### Density, volume per atom and formation energy of crystals of space group P31m that contain oxygen

For 17 crystals of space group P31m that contain oxygen, the density, volume per atom and formation energy were calculated with PBEsol. The calculations were run in VASP, and the results are collected in the table below. The mean atomic mass requires no calculation of the crystal. It is fixed by the composition.

| crystal | density (g/cm³) | mean atomic mass (u) | volume per atom (Å³) | formation energy (eV/atom) |
|---|---|---|---|---|
| Na6S5O | 2.1 | 26.19 | 20.757 | -0.90 |
| K3As5O9 | 3.1 | 37.41 | 19.974 | -1.47 |
| Na6Te5O | 3.6 | 65.99 | 30.338 | -0.73 |
| Rb3As5O9 | 3.7 | 45.59 | 20.667 | -1.47 |
| Cs3As5O9 | 4.0 | 53.96 | 22.175 | -1.49 |
| MgZn2O3 | 4.7 | 33.84 | 11.858 | -1.90 |
| Mg2Zn3CdO6 | 5.0 | 37.76 | 12.487 | -1.82 |
| Mg2Zn9SnO12 | 5.3 | 39.49 | 12.332 | -1.63 |
| MgZn9Sn2O12 | 5.6 | 43.42 | 12.809 | -1.46 |
| LuY3Al2O9 | 5.7 | 42.64 | 12.417 | -3.34 |
| Zn6Te5O | 5.9 | 87.19 | 24.465 | -0.50 |
| Zn2CdO3 | 6.1 | 48.53 | 13.211 | -1.31 |
| MgCd5O6 | 6.1 | 56.86 | 15.465 | -1.30 |
| ZnCd5O6 | 6.5 | 60.29 | 15.452 | -1.10 |
| Cd5CuO6 | 6.5 | 60.13 | 15.371 | -0.89 |
| Cd5SnO6 | 6.5 | 64.73 | 16.485 | -1.07 |
| Lu2Y3AlO9 | 6.8 | 52.51 | 12.736 | -3.50 |

In general, the volume per atom rises with the formation energy, though not in every case. The tendency does not hold for Cd5CuO6 and Cs3As5O9. Of the two, Cd5CuO6 has the higher formation energy, at -0.89 eV/atom compared with -1.49 eV/atom. Its volume per atom, however, is smaller: 15.371 Å³ compared with 22.175 Å³.